## Point defects in crystals that contain molybdenum: distance to the site's neighbours and maximum gap near the Fermi level

Tblite calculations with GFN1-xTB give the distance to the site's neighbours and maximum gap near the Fermi level of the 14 point defects in crystals that contain molybdenum listed here.

```
crystal     crystal structure                                                               defect  mean distance to neighbours (Å)  max. gap near the Fermi level (eV)
WMoSe2S2                 P3m1                                            P-doped, cell of 48 atoms                           2.4984                               1.078
WMo2Se6                    Cm                                           As-doped, cell of 27 atoms                           2.5661                               0.714
Mo2SeS3                     –                                                       16.7% P, sheet                           2.4732                               1.055
MoSeS                   P-3m1   Re-doped, −3% biaxial strain in the (0001) plane, cell of 24 atoms                           2.5147                               0.476
W3MoSe7S                 P3m1                                           Ta-doped, cell of 36 atoms                           2.5371                               0.952
MoSe2                       –                                                       8.33% V, sheet                           2.4522                               0.764
MoS2                 P6_3/mmc  W-doped, +2.4% biaxial strain in the (0001) plane, cell of 24 atoms                           2.4124                               1.310
WMoSeS3                  P3m1                                           As-doped, cell of 24 atoms                           2.5695                               0.909
Mo3SeS5                    Cm                                                               10% Cl                           2.8194                               0.376
WMo3S8                   Pmm2                                            N-doped, cell of 24 atoms                           1.9983                               0.254
WMoS4                   P-6m2   In-doped, +3% biaxial strain in the (0001) plane, cell of 24 atoms                           2.5277                               0.789
W3MoS8                   Pmm2                                           Se-doped, cell of 24 atoms                           2.5410                               1.530
Nb2W2MoS10                  –                                    Se-doped, sheet, cell of 30 atoms                           2.5369                               1.206
WMoSe4                      –                                     P-doped, sheet, cell of 36 atoms                           2.4823                               1.595
```

- Among these crystals, Mo3SeS5 with 10% Cl shows the largest distance to the site's neighbours and N-doped WMo3S8 the smallest, with 2.8194 Å and 1.9983 Å.
- No clear trend links the distance to the site's neighbours to the maximum gap near the Fermi level for these crystals.
- Despite similar distances to the site's neighbours, 2.5661 Å and 2.5410 Å, the maximum gap near the Fermi level of As-doped WMo2Se6 (0.714 eV) differs clearly from that of Se-doped W3MoS8 (1.530 eV).